# Crystals of space group P3m1: density of states near the Fermi level and density

The workflow computed density of states near the Fermi level and density for 14 crystals of space group P3m1. It used PBEsol as the method and VASP as the program. The results are collected in the following table.

| crystal | DOS within 0.2 eV of the Fermi level (states/eV per atom) | density (g/cm³) |
|---|---|---|
| GaIn2BiP2 | 0.045 | 5.79 |
| GaBSb2 | 0.104 | 5.88 |
| In2BiP | 0.147 | 6.24 |
| ZnSiP2 | 0.232 | 3.42 |
| Ga3Sb2N | 0.247 | 5.72 |
| AuBiS2 | 0.262 | 7.50 |
| GaSbPN | 0.270 | 5.68 |
| GePb5 | 0.272 | 8.10 |
| WMoSi2C4 | 0.388 | 6.99 |
| InAgO2 | 0.404 | 6.58 |
| Ta2WMo2C5 | 0.408 | 12.44 |
| AlIn5Ni3 | 0.430 | 7.75 |
| Ni2TeO | 0.905 | 7.34 |
| CoCuAu | 0.939 | 13.29 |

The density ranges from 3.42 g/cm³ for ZnSiP2 to 13.29 g/cm³ for CoCuAu. As a rule, the density is higher in crystals whose density of states near the Fermi level is higher. GaSbPN and In2BiP are an example of an exception. Although the density of states near the Fermi level of GaSbPN is higher, at 0.270 states/eV per atom against 0.147 states/eV per atom, its density is lower, at 5.68 g/cm³ against 6.24 g/cm³. Compare InAgO2 with Ta2WMo2C5. Their density of states near the Fermi level values, 0.404 states/eV per atom and 0.408 states/eV per atom, are nearly the same. Their density values, 6.58 g/cm³ and 12.44 g/cm³, are clearly different. The 4 crystals that contain phosphorus have a mean density of 5.28 g/cm³. The other crystals have a mean density of 8.16 g/cm³.